The following table reports calculated Poisson's ratio, Young's modulus, bulk modulus and volume per atom for 10 crystals that contain lithium, obtained with PET-OMat-S in UPET.

```
crystal	structure	Poisson's ratio	Young's modulus (GPa)	bulk modulus (GPa)	volume per atom (Å³)
LiPSe2	Cc	0.162	34.79	17	21.965
NaLi2LaP2	P-3m1	0.175	96.53	50	19.220
LiCl	rock salt	0.237	50.71	32	17.005
Li2CuSb	F-43m	0.273	72.53	53	15.908
Li2BeSnS4	I-4	0.289	54.32	43	20.039
Li4NiPdAs4	C2/m	0.304	55.23	47	17.680
LiInTe2	I-42d	0.328	23.44	23	34.139
Li3Cd	Fm-3m	0.348	20.03	22	18.248
Li3MgAg4	Im-3m	0.372	35.39	46	16.864
LiZn3Ag4	Im-3m	0.373	58.38	77	15.992
```

A larger volume per atom is, for most of the crystals, accompanied by a lower bulk modulus. This trend is not without exceptions. NaLi2LaP2 has a larger volume per atom than LiCl (19.220 Å³ against 17.005 Å³), yet its bulk modulus is higher (50 GPa against 32 GPa). The largest volume per atom in the table belongs to LiInTe2 (34.139 Å³) and the smallest volume per atom to Li2CuSb (15.908 Å³).